**Data on point defects in crystals that contain tungsten: density of states near the Fermi level, change in volume per atom and distance to the site's neighbours**

The density of states near the Fermi level, change in volume per atom and distance to the site's neighbours of the 6 point defects in crystals that contain tungsten in the following table are calculated values, obtained with PBEsol as implemented in the unnamed code.

| crystal | crystal structure | defect | DOS within 0.4 eV of the Fermi level (states/eV per atom) | change in volume (%) | mean distance to neighbours (Å) |
|---|---|---|---|---|---|
| WSiGe | I4mm | 20% In | 0.27 | 4.096 | 2.7626 |
| Ta2W3Si8Ge2 | Fmm2 | 16.7% Bi | 0.26 | 1.691 | 2.7610 |
| WMo5 | P2/m | 25% Ta | 0.56 | 0.344 | 2.7356 |
| W4Si7Ge | Amm2 | Zn-doped, cell of 36 atoms | 0.22 | 0.329 | 2.6429 |
| Ti3WSi8 | Amm2 | In-doped, cell of 36 atoms | 0.39 | 1.642 | 2.6292 |
| Nb2WCN2 | Amm2 | Ta-doped, cell of 30 atoms | 0.17 | -0.010 | 2.2150 |

There is a general tendency for the change in volume per atom to be larger in crystals whose distance to the site's neighbours is larger. The tendency does not hold for every pair. WMo5 with 25% Ta has the larger distance to the site's neighbours (2.7356 Å against 2.6292 Å for In-doped Ti3WSi8), yet its change in volume per atom of 0.344 % is smaller than that of In-doped Ti3WSi8, at 1.642 %.